Single layers and their calculated electron affinity and ionisation energy

We consider 14 single layers. Their electron affinity and ionisation energy were calculated at the PBE level with CP2K and are listed in the table.

```
crystal,electron affinity (eV),ionisation energy (eV)
SnPbO2,2.04,4.572
GeAsSe,3.75,5.526
AlPS4,4.02,6.063
TaIBrO,4.06,4.998
Mo2SeS3,4.17,5.779
Cd2Br3Cl,4.20,7.496
SbAsTe2Se,4.25,4.941
GaP,4.30,5.389
Pt2Se3S,4.42,5.860
TaReS4,4.47,5.637
Hf6Te5SeS6,4.94,5.442
ZrHf3TeSe7,5.09,5.254
NiPS3,5.19,5.351
FeCl3,6.64,7.291
```

No systematic connection between the electron affinity and the ionisation energy is apparent in these results. Although the electron affinity of Mo2SeS3 (4.17 eV) is close to that of Cd2Br3Cl (4.20 eV), their ionisation energies differ clearly, at 5.779 eV and 7.496 eV.